We calculated the lattice parameter c and lattice parameter b of 9 crystals of space group Pmm2 that contain silver with vdW-DF-C09 in SIESTA. The results are collected in the table below.

```
crystal      c (Å)  b (Å)
Co2NiAg     4.4948   4.19
In2NiCuAg4  5.0903   5.61
TiAlAg6     4.9780   5.61
In2CuAg4Pd  5.1339   5.66
Cu3Ag3Sn2   4.9892   5.80
In2CuAg4Au  5.1324   5.83
NbAg5Sn2    5.4074   5.83
HfAg5Sn2    5.3606   5.96
ZrAg5Sn2    5.3406   6.00
```

Crystals with a larger lattice parameter c mostly have a larger lattice parameter b as well. This is a tendency, not a strict rule. The tendency does not hold for NbAg5Sn2 and ZrAg5Sn2. For NbAg5Sn2, the lattice parameter c is 5.4074 Å and the lattice parameter b is 5.83 Å. For ZrAg5Sn2, they are 5.3406 Å and 6.00 Å. So NbAg5Sn2 has the larger lattice parameter c but the smaller lattice parameter b. Of all crystals in the table, NbAg5Sn2 has the largest lattice parameter c and Co2NiAg the smallest. For the 4 crystals that contain tin, the mean lattice parameter c is 5.2744 Å, compared with 4.9659 Å for the others.